### Longitudinal speed of sound, Debye temperature and mean nearest-neighbour distance: crystals of space group Pmn2_1

We calculated the longitudinal speed of sound, Debye temperature and mean nearest-neighbour distance of 12 crystals of space group Pmn2_1 with PET-OMat-S, using UPET 0.3.1. The table collects the results.

| crystal | longitudinal speed of sound (km/s) | elastic Debye temperature (K) | mean nearest-neighbour distance (Å) |
|---|---|---|---|
| Li2MnAlO4 | 6.683 | 557.5 | 1.83 |
| W3MoN4 | 6.155 | 473.8 | 2.19 |
| Fe3NiP2 | 6.681 | 509.4 | 2.20 |
| MgAg2SiS4 | 4.620 | 263.8 | 2.28 |
| NiRuSi2 | 6.793 | 527.2 | 2.36 |
| NiPdSiGe | 5.141 | 350.1 | 2.41 |
| Ti2NiPtSi2 | 6.091 | 458.5 | 2.45 |
| TaNiSi2 | 5.204 | 336.7 | 2.46 |
| GaNiIrBi | 3.819 | 234.3 | 2.55 |
| TiPtSi2 | 5.188 | 340.4 | 2.57 |
| In2SeS | 2.627 | 174.6 | 2.59 |
| In2SbAs | 3.651 | 209.4 | 2.73 |

Crystals with a higher Debye temperature mostly have a smaller mean nearest-neighbour distance. Compare Ti2NiPtSi2 and MgAg2SiS4. The Debye temperature of Ti2NiPtSi2 is higher, 458.5 K against 263.8 K, but its mean nearest-neighbour distance is larger: 2.45 Å against 2.28 Å. The mean nearest-neighbour distance ranges from 1.83 Å for Li2MnAlO4 up to 2.73 Å for In2SbAs.